The table below lists the distance to the site's neighbours, change in volume per atom and density of states near the Fermi level of 12 point defects in crystals that contain lead, as calculated with r2SCAN in VASP.

```
crystal    crystal structure                      defect  mean distance to neighbours (Å)  change in volume (%)  DOS within 0.4 eV of the Fermi level (states/eV per atom)
TaPbS2              P6_3/mmc                      25% Ga                           2.7419                 −2.33                                                        0.3
La5Pb3              P6_3/mcm                    16.7% Cd                           3.5941                 −0.48                                                        1.0
VPbO3                   P4mm                     4.17% N                           1.6254                 −0.83                                                        0.1
Nb3Pb                  Pm-3n  Ga-doped, cell of 32 atoms                           2.8786                 −1.18                                                        1.1
GePb2C                   R3m                     14.3% N                           2.4232                  0.50                                                        0.3
CaPbBi2               P4/mmm                    12.5% Ag                           3.4011                 −1.48                                                        0.5
Ba5Al5Pb               P-6m2  La-doped, cell of 33 atoms                           3.4045                 −1.86                                                        0.4
La4Pb3                 I-43d  Ag-doped, cell of 28 atoms                           3.4298                 −0.93                                                        0.6
NbPb2                 P6_222                    16.7% Mo                           3.1281                 −0.69                                                        0.6
TiNbPb2O6               Pmm2                     8.33% N                           2.0458                  3.25                                                        0.1
ZrTaPb2O6             P4/mmm                     8.33% N                           1.9208                  0.72                                                        0.3
GeSnPb2                  R3m                      25% Sb                           2.9866                  3.48                                                        0.2
```

At the upper end of the range, La5Pb3 with 16.7% Cd reaches a distance to the site's neighbours of 3.5941 Å. At the lower end stands VPbO3 with 4.17% N, with 1.6254 Å. The table shows a tendency for density of states near the Fermi level and distance to the site's neighbours to increase together, though not without exceptions. The comparison of Ga-doped Nb3Pb with La-doped Ba5Al5Pb runs against this tendency. Although the density of states near the Fermi level of Ga-doped Nb3Pb is higher, at 1.1 states/eV per atom compared with 0.4 states/eV per atom, its distance to the site's neighbours of 2.8786 Å is smaller than the 3.4045 Å of La-doped Ba5Al5Pb. Taking separately the 3 crystals that contain oxygen, one obtains a mean distance to the site's neighbours of 1.8640 Å. The other crystals give a mean of 3.1098 Å.